In the table that follows, each of 13 bismuth-doped crystals is listed with its change in volume per atom and distance to the site's neighbours, as calculated in SevenNet with SevenNet-l3i5.

```
crystal      crystal structure                      defect  change in volume (%)  mean distance to neighbours (Å)
CdPbTe2                   R-3m  Bi-doped, cell of 28 atoms                −0.179                             3.19
Nb3Sn                    Pm-3n  Bi-doped, cell of 32 atoms                 0.392                             3.02
Sn3Pb4Se5S2               Imm2  Bi-doped, cell of 28 atoms                 0.716                             3.01
Li2PtSb                  F-43m  Bi-doped, cell of 32 atoms                 0.914                             2.85
SiSnC2                    P3m1  Bi-doped, cell of 36 atoms                 1.382                             2.26
SiGe6                     R-3m  Bi-doped, cell of 42 atoms                 1.718                             2.73
Ge3Sn3N8                  R-3m  Bi-doped, cell of 28 atoms                 2.100                             2.31
ZrMnO3                     R3c  Bi-doped, cell of 40 atoms                 2.340                             2.41
W2B                     I4/mcm  Bi-doped, cell of 24 atoms                 2.478                             2.88
Ta2NbWC4                  P3m1  Bi-doped, cell of 32 atoms                 2.604                             2.45
SiGe2Sn3N8                Imm2  Bi-doped, cell of 28 atoms                 4.123                             2.33
AlNi                 CsCl type  Bi-doped, cell of 32 atoms                 5.272                             2.72
HfGeO4                    Cmmm  Bi-doped, cell of 24 atoms                 6.165                             2.25
```

If we order the crystals by change in volume per atom, the distance to the site's neighbours mostly decreases along the list, so a larger change in volume per atom tends to come with a smaller distance to the site's neighbours. One exception is Bi-doped AlNi compared with Bi-doped SiSnC2. Its change in volume per atom of 5.272 % exceeds the 1.382 % of Bi-doped SiSnC2, while its distance to the site's neighbours of 2.72 Å is larger than the 2.26 Å of Bi-doped SiSnC2. We find another departure from the pattern in Bi-doped Ta2NbWC4 and Bi-doped Ge3Sn3N8. With 2.604 %, the change in volume per atom of Bi-doped Ta2NbWC4 is larger than the 2.100 % of Bi-doped Ge3Sn3N8, and yet the distance to the site's neighbours of Bi-doped Ta2NbWC4, 2.45 Å, is larger than that of Bi-doped Ge3Sn3N8, 2.31 Å. For the 4 crystals that contain germanium, the distance to the site's neighbours averages 2.41 Å, whereas the remaining crystals have a mean of 2.75 Å. The distance to the site's neighbours is largest for Bi-doped CdPbTe2, at 3.19 Å, and smallest for Bi-doped HfGeO4, at 2.25 Å.